## Calculated formation energy and volume per atom for crystals that contain oxygen

The table lists 11 crystals that contain oxygen with their formation energy and volume per atom. I calculated all values with MS2 in GPAW.

```
crystal           structure  formation energy (eV/atom)  volume per atom (Å³)
SnSiO4                 Cmmm                      −2.073                   9.9
LiO             zinc blende                      −0.599                  10.8
HfO2               P4_2/nmc                      −3.487                  10.9
ZrO2               P4_2/nmc                      −3.552                  11.1
Y2ScAlO6              P-6m2                      −3.485                  12.7
SnPbO3     cubic perovskite                      −1.416                  13.5
HfPbO3     cubic perovskite                      −2.479                  14.0
NaSrCO3F              P-6m2                      −2.312                  15.4
RbSrCO3F              P-6m2                      −2.432                  16.6
KClO3                   R3m                      −0.656                  16.7
Ca6SiGeO2             Fm-3m                      −1.526                  20.9
```

Of all entries, Ca6SiGeO2 shows the largest volume per atom, 20.9 Å³. At the other end is SnSiO4, with 9.9 Å³. There is no evident trend connecting the formation energy with the volume per atom in these data.